This page collects 10 crystals of space group I-4m2 together with their band gaps, which we calculated with rev-vdW-DF2 using CP2K. Structure relaxation was done separately with PBEsol before the calculations shown here. The mean atomic mass in the table was not calculated but simply worked out from each formula.

```json
[
  {"crystal": "InPb", "band gap (eV)": 0.000, "mean atomic mass (u)": 161.01},
  {"crystal": "Ge2SnPb2C", "band gap (eV)": 0.000, "mean atomic mass (u)": 115.06},
  {"crystal": "Zn3Te2Se", "band gap (eV)": 0.992, "mean atomic mass (u)": 88.39},
  {"crystal": "AlSb", "band gap (eV)": 0.000, "mean atomic mass (u)": 74.37},
  {"crystal": "ZnCd2SeS2", "band gap (eV)": 0.944, "mean atomic mass (u)": 72.22},
  {"crystal": "MgScSe2I", "band gap (eV)": 1.568, "mean atomic mass (u)": 70.82},
  {"crystal": "ZrHf2SiO8", "band gap (eV)": 4.217, "mean atomic mass (u)": 50.36},
  {"crystal": "Ga2InB2P5", "band gap (eV)": 0.455, "mean atomic mass (u)": 43.08},
  {"crystal": "Si3Ge2C", "band gap (eV)": 0.000, "mean atomic mass (u)": 40.25},
  {"crystal": "Ti4CN", "band gap (eV)": 0.000, "mean atomic mass (u)": 36.25}
]
```

In this table the mean atomic mass and the band gap show no clear relation to each other. Averaged over the 3 crystals that contain carbon, the band gap is 0.000 eV, compared with 1.168 eV for the rest.